In VASP, we ran rSCAN calculations on 14 crystals that contain bismuth. The table holds the resulting band gaps. The crystal structures were relaxed beforehand with PBEsol, a different method from the one used for these calculations. The mean atomic mass follows from the formula of each crystal, so it is not a calculated result.

| crystal | structure | mean atomic mass (u) | band gap (eV) |
|---|---|---|---|
| SnBiSbSe4 | I-4m2 | 109.3 | 0.00 |
| GaBiSbP | Pmm2 | 107.9 | 0.00 |
| GaBiN2 | P3m1 | 76.7 | 0.00 |
| TaBiSe4 | Cmmm | 117.6 | 0.00 |
| AlInBiAs | Pmm2 | 106.4 | 0.00 |
| ScNiBi | half-Heusler | 104.2 | 0.24 |
| YScNi2Bi2 | P-4m2 | 111.5 | 0.25 |
| Ba2TaBiO6 | Amm2 | 76.1 | 0.74 |
| ScFe2BiO6 | R3 | 46.2 | 1.62 |
| Sc2AlBiO6 | P-6m2 | 42.2 | 2.22 |
| ScAl2BiO6 | P-3m1 | 40.4 | 2.37 |
| KZr2BiO6 | P4/mmm | 52.7 | 2.55 |
| TaBiO4 | Pmn2_1 | 75.7 | 2.66 |
| ScBiO3 | R3c | 60.4 | 3.51 |

On average, the band gap is 2.24 eV for the 7 crystals that contain oxygen. For the remaining crystals it is 0.07 eV. Crystals with a larger band gap tend to have a lower mean atomic mass. YScNi2Bi2 and GaBiN2 go against this tendency. The band gap is 0.25 eV for YScNi2Bi2 and 0.00 eV for GaBiN2, so it is larger for YScNi2Bi2, but the mean atomic mass of YScNi2Bi2 is higher: 111.5 u compared with 76.7 u. Comparing TaBiO4 with ScFe2BiO6 gives another case of this kind. Of the two, TaBiO4 has the larger band gap (2.66 eV, compared with 1.62 eV), yet its mean atomic mass (75.7 u) is higher than that of ScFe2BiO6 (46.2 u).

The calculations say nothing about whether each of these crystals can be made. Some of them have so far existed only on paper.